Data set: maximum shift of a host atom and defect formation energy of point defects in crystals that contain bismuth

UPET was used with PET-OMat-S to calculate the maximum shift of a host atom and defect formation energy of the 17 point defects in crystals that contain bismuth tabulated below.

\begin{tabular}{lrrrr}
\hline
crystal & crystal structure & defect & max. shift of a host atom (Å) & defect formation energy (eV) \\
\hline
Bi2Sb2Te5Se & – & Te-on-Bi antisite, sheet, cell of 20 atoms & 0.52 & 1.07 \\
HfPdBi & I4mm & Hf-on-Bi antisite, cell of 27 atoms & 0.23 & -0.59 \\
LaNiBi & half-Heusler & Ni interstitial, cell of 25 atoms & 0.06 & 1.31 \\
BiSb3Se6 & – & Se vacancy (site 4 of 6), sheet, cell of 19 atoms & 0.39 & 1.84 \\
Ga2BiSe4 & P4/nnc & Ga interstitial, cell of 29 atoms & 0.03 & 0.25 \\
Ga2BiAs & C222 & Ga interstitial, −1.5\% biaxial strain in the (110) plane, cell of 33 atoms & 0.13 & 1.07 \\
NbIr2BiS8 & – & Ir vacancy (site 2 of 2), sheet, cell of 35 atoms & 0.62 & 3.49 \\
BiSbS3 & – & Sb-on-S antisite (next to 1 Bi and 2 Sb), sheet, cell of 20 atoms & 0.20 & 1.13 \\
Zr4Co4BiSb3 & P-43m & Co interstitial, cell of 25 atoms & 0.08 & 1.52 \\
In3BiO6 & R3 & In vacancy (site 3 of 3), cell of 29 atoms & 0.37 & 5.08 \\
KLiBi2O6 & R3 & Li-on-Bi antisite (site 2 of 2), cell of 30 atoms & 1.61 & -0.05 \\
LaLuPt2Bi2 & R3m & Pt vacancy (next to 4 Bi, 1 La and 3 Lu), cell of 23 atoms & 0.15 & 1.84 \\
SrBi2Te4 & – & Te vacancy (3-fold site), sheet, cell of 27 atoms & 0.43 & 1.78 \\
InBiO3 & R32 & Bi-on-In antisite, cell of 30 atoms & 0.32 & 0.85 \\
AlWBi & I4mm & Bi-on-W antisite, cell of 27 atoms & 0.12 & 2.09 \\
Li3YBi2 & P-3m1 & Y vacancy, cell of 35 atoms & 0.28 & 3.14 \\
GeBiSbTe4 & – & Bi-on-Te antisite (next to 3 Bi), sheet, cell of 28 atoms & 0.12 & 0.62 \\
\hline
\end{tabular}

The highest defect formation energy in the table belongs to the In vacancy in In3BiO6 (5.08 eV), and the lowest to the Hf-on-Bi antisite in HfPdBi (-0.59 eV). Sorting by maximum shift of a host atom does not bring the values of defect formation energy into any recognisable order. The pure elements serve as the source and sink of exchanged atoms, and all defects are neutral.